## Computed change in volume per atom, distance to the site's neighbours and substitution energy for a set of antimony-doped crystals

Listed: change in volume per atom, distance to the site's neighbours and substitution energy of 7 antimony-doped crystals. All values were calculated with MACE-MPA-0+D3(BJ) in MACE 0.3.16.

\begin{tabular}{lrrrrr}
\hline
crystal & crystal structure & defect & change in volume (\%) & mean distance to neighbours (Å) & substitution energy (eV) \\
\hline
Ga4As3P & P-43m & Sb-doped, cell of 32 atoms & 2.101 & 2.6115 & 0.69 \\
GaIn7TeSe7 & P3m1 & Sb-doped, cell of 64 atoms & 0.336 & 2.7959 & 1.56 \\
GaIn3Se4 & P3m1 & Sb-doped, cell of 32 atoms & 0.741 & 2.7856 & 1.65 \\
Ga2Se3 & I4\_1md & Sb-doped, cell of 40 atoms & 0.875 & 2.6772 & 1.68 \\
Zn6TeSe3S2 & P3m1 & Sb-doped, cell of 36 atoms & 0.982 & 2.5442 & 2.19 \\
Si3Ge3N8 & R3 & Sb-doped, cell of 28 atoms & 3.219 & 1.9897 & 2.53 \\
Si2N2O & Cmc2\_1 & Sb-doped, cell of 30 atoms & 3.462 & 2.0574 & 5.74 \\
\hline
\end{tabular}

Where the substitution energy is higher, the distance to the site's neighbours is mostly smaller. Sb-doped GaIn3Se4 and Sb-doped Ga4As3P run against this. Sb-doped GaIn3Se4 has the higher substitution energy (1.65 eV against 0.69 eV), but its distance to the site's neighbours, 2.7856 Å, is larger than the 2.6115 Å of Sb-doped Ga4As3P. Averaged over the 4 crystals that contain gallium, the substitution energy is 1.40 eV. Over the remaining crystals it is 3.49 eV. Neutral defects are assumed throughout. The energies are referred to exchange of atoms with the pure elements.